**Ionisation energy, band gap and electron affinity of films that contain silicon**

In the following table, 9 films that contain silicon are compared by their ionisation energy, band gap and electron affinity. These values come from calculations with LDA in CP2K 2026.2. For the relaxation of the crystal structures, PBE was used, a different method from the one behind these values.

```
crystal,crystal structure,film,ionisation energy (eV),band gap (eV),electron affinity (eV)
SiC(110),zinc blende,"10.8 Å, H-capped",5.05,1.8,3.23
Si3Ge2Sn(11-20),P3m1,"6.1 Å, H-capped",4.68,1.5,3.20
Si3C(11-20),P3m1,6.8 Å,4.79,0.2,4.63
TiSiC2(10-10),P6_3mc,13.8 Å,3.56,0.3,3.26
SiGe2C3(010),Cm,6.4 Å,4.78,0.3,4.50
Si3Ge5C2(010),Cm,3.7 Å,5.04,0.7,4.36
CaAl2SiPb(11-20),P3m1,8.7 Å,3.91,0.2,3.68
SiGe(010),Cm,"6.0 Å, H-capped",4.59,1.5,3.13
SiGe2Sn(11-20),R3m,"6.3 Å, H-capped",4.61,1.2,3.42
```

On the whole, the band gap tends to be smaller where the electron affinity is larger. SiGe2C3(010) and CaAl2SiPb(11-20) go against this tendency. SiGe2C3(010) has the larger electron affinity of the two (4.50 eV against 3.68 eV), but its band gap (0.3 eV) is larger than that of CaAl2SiPb(11-20) (0.2 eV). SiC(110) and TiSiC2(10-10) are almost equal in electron affinity, at 3.23 eV and 3.26 eV, yet they differ clearly in band gap, which is 1.8 eV for SiC(110) and 0.3 eV for TiSiC2(10-10).